Here we turn to 13 crystals that contain sulfur. Their Young's moduli, as listed in the table, come from calculations with SevenNet-l3i5 performed in SevenNet 0.13.0. As for the mean atomic mass, it follows from the formula alone and is not a product of the calculations.

| crystal | Young's modulus (GPa) | mean atomic mass (u) |
|---|---|---|
| MgS (rock salt) | 108 | 28 |
| CaCdS2O8 (Amm2) | 70 | 29 |
| Mg2Zn5SeS6 (R3m) | 65 | 46 |
| Mg2Zn2Cd2S5O (Cm) | 54 | 48 |
| CaHfSO2 (P4/mmm) | 160 | 57 |
| Mg4Te2SeS (P4/mmm) | 70 | 58 |
| Zn5TeS4 (I-4m2) | 64 | 58 |
| Mg5Te4S (R3m) | 35 | 66 |
| La8SeS7O4 (Pm) | 66 | 74 |
| SnS (rock salt) | 59 | 75 |
| GaCuHg2S4 (Ama2) | 53 | 83 |
| GaAgHg2S4 (Pmn2_1) | 43 | 88 |
| Sn5Te2S3 (R-3m) | 47 | 94 |

Within this set, CaHfSO2 shows the highest Young's modulus and Mg5Te4S the lowest. Broadly speaking, Young's modulus and mean atomic mass move in opposite directions: the crystals whose Young's modulus is higher mostly show a lower mean atomic mass. The tendency is not without exceptions. Thus La8SeS7O4 has a higher Young's modulus than Mg2Zn2Cd2S5O (66 GPa against 54 GPa), yet its mean atomic mass is higher: 74 u compared with 48 u. Another departure concerns GaCuHg2S4, whose Young's modulus of 53 GPa is higher than the 35 GPa of Mg5Te4S. Even so, the mean atomic mass of GaCuHg2S4 (83 u) is higher than that of Mg5Te4S (66 u). Similar as they are in Young's modulus (65 GPa for Mg2Zn5SeS6, 66 GPa for La8SeS7O4), these two crystals are far apart in mean atomic mass (46 u and 74 u).